## Crystals of space group I-42d and their calculated density, band gap, mean nearest-neighbour distance and formation energy

We calculated the density, band gap, mean nearest-neighbour distance and formation energy of 8 crystals of space group I-42d with r2SCAN as implemented in the unnamed plane-wave code, and the table that follows reports the values obtained.

| crystal | density (g/cm³) | band gap (eV) | mean nearest-neighbour distance (Å) | formation energy (eV/atom) |
|---|---|---|---|---|
| TiSi3O8 | 2.0 | 4.7 | 1.6244 | -3.0455 |
| ScAlN2 | 3.4 | 3.1 | 1.9584 | -1.6568 |
| MgCdS2 | 3.5 | 2.7 | 2.4730 | -1.2461 |
| MgCdSe2 | 4.4 | 2.1 | 2.5936 | -1.1142 |
| MgCdTe2 | 4.7 | 2.1 | 2.8078 | -0.8120 |
| Sc2GeTe | 3.8 | 0.7 | 2.6845 | -0.6913 |
| BeCN2 | 3.3 | 4.4 | 1.5405 | -0.4944 |
| GaAuSe2 | 7.2 | 0.0 | 2.4785 | -0.3814 |

Crystals with a higher density tend to have a smaller band gap, although the trend is not strict. One pair that departs from this trend is MgCdTe2 and Sc2GeTe. Although the density of MgCdTe2 is higher (4.7 g/cm³ compared with 3.8 g/cm³), its band gap of 2.1 eV is larger than the 0.7 eV found for Sc2GeTe. The band gap of TiSi3O8, 4.7 eV, is the largest in the set, whereas that of GaAuSe2, 0.0 eV, is the smallest.